We calculated the ionisation energy, mean nearest-neighbour distance and effective electron mass of 6 sheets that contain tellurium with PBE+D3(BJ), using GPAW, and collected the results in the table below.

| crystal | form | ionisation energy (eV) | mean nearest-neighbour distance (Å) | electron mass (mₑ) |
|---|---|---|---|---|
| CdMoTeO6 | 2 layers | 8.029 | 1.8668 | 1.1 |
| Mo2TeS3 | single layer | 5.318 | 2.4506 | 0.9 |
| InSbTe2Se | 2 layers | 5.207 | 2.9239 | 0.3 |
| CuTe2Cl | 2 layers | 5.029 | 2.4332 | 2.7 |
| InTe | 3 layers | 4.893 | 2.8155 | 0.1 |
| MoTe4Br | 2 layers | 4.878 | 2.7621 | 0.4 |

The mean nearest-neighbour distance is largest for InSbTe2Se (2.9239 Å) and smallest for CdMoTeO6 (1.8668 Å). As a rule, a larger mean nearest-neighbour distance comes with a smaller effective electron mass here, with some exceptions. InSbTe2Se and InTe are an exception. InSbTe2Se has a larger mean nearest-neighbour distance than InTe (2.9239 Å and 2.8155 Å), but a larger effective electron mass (0.3 mₑ and 0.1 mₑ). Mo2TeS3 and CuTe2Cl are almost level in mean nearest-neighbour distance, at 2.4506 Å and 2.4332 Å. In effective electron mass they are well apart, at 0.9 mₑ and 2.7 mₑ.